Table of electron affinity, ionisation energy and band gap, calculated with LDA in CP2K, covering 10 films with (11-20) faces. All crystal structures had first been relaxed with PBEsol.

```
crystal,crystal structure,film,electron affinity (eV),ionisation energy (eV),band gap (eV)
Zn3Hg2SeS4(11-20),–,"8 Å, Se at the surface",4.375,5.83,1.45
Al3InN4(11-20),P3m1,8.0 Å,4.212,5.64,1.43
Hg5Se2S3(11-20),R3m,4.2 Å,4.166,5.51,1.35
In3AsP2(11-20),P3m1,4.2 Å,3.810,5.44,1.63
Mg3ZnO4(11-20),R-3m,6.0 Å,3.779,5.07,1.29
MgZnSe2(11-20),R3m,6.1 Å,3.726,5.90,2.17
Pb5TeSe4(11-20),R-3m,4.4 Å,3.712,5.06,1.35
Mg4AlSb(11-20),R-3m,4.7 Å,3.549,3.94,0.39
Si2Ge3Sn(11-20),P3m1,"4.1 Å, H-capped",2.829,4.87,2.05
SiGe(11-20),R-3m,"3.9 Å, H-capped",2.712,4.86,2.15
```

The highest ionisation energy in the table is that of MgZnSe2(11-20) (5.90 eV), the lowest that of Mg4AlSb(11-20) (3.94 eV). Where the ionisation energy is higher, the electron affinity tends to be larger as well. The trend fails for MgZnSe2(11-20) and Hg5Se2S3(11-20). Although the ionisation energy of MgZnSe2(11-20) is higher (5.90 eV, against 5.51 eV), its electron affinity is smaller, at 3.726 eV against 4.166 eV. Taking only the 4 crystals that contain selenium gives a mean ionisation energy of 5.58 eV. All other entries give 4.97 eV.